# Maximum zone-centre phonon frequency without LO shift, bulk modulus and shear modulus in crystals of space group Pm that contain nitrogen

Here we compare 11 crystals of space group Pm that contain nitrogen. We calculate their maximum zone-centre phonon frequency without LO shift, bulk modulus and shear modulus with PET-OMAD-S, using UPET.

| crystal | max. phonon at Γ, no LO shift (cm⁻¹) | bulk modulus (GPa) | shear modulus (GPa) |
|---|---|---|---|
| AlB5Sb3N3 | 1276.8 | 76 | 30.34 |
| NbZn2BiN4 | 864.6 | 131 | 53.96 |
| ZnIn2SnN4 | 605.8 | 133 | 55.04 |
| YAlIn2N4 | 678.9 | 137 | 48.64 |
| ZnGa2SnN4 | 677.3 | 157 | 79.45 |
| ZnAl2SnN4 | 721.3 | 168 | 83.88 |
| YAl6GaN8 | 809.8 | 174 | 74.91 |
| Al5GaN6 | 770.7 | 192 | 112.08 |
| Hf4Ti2C3N3 | 704.8 | 240 | 169.89 |
| Zr3TiNb2N6 | 611.3 | 255 | 128.30 |
| Ta3Nb5N8 | 661.6 | 302 | 175.44 |

Where the bulk modulus is higher, the shear modulus tends to be higher too. YAlIn2N4 and NbZn2BiN4 break the tendency. The bulk modulus is higher for YAlIn2N4 (137 GPa, against 131 GPa), while the shear modulus is lower for YAlIn2N4 (48.64 GPa, against 53.96 GPa). The shear modulus ranges from 30.34 GPa for AlB5Sb3N3 to 175.44 GPa for Ta3Nb5N8.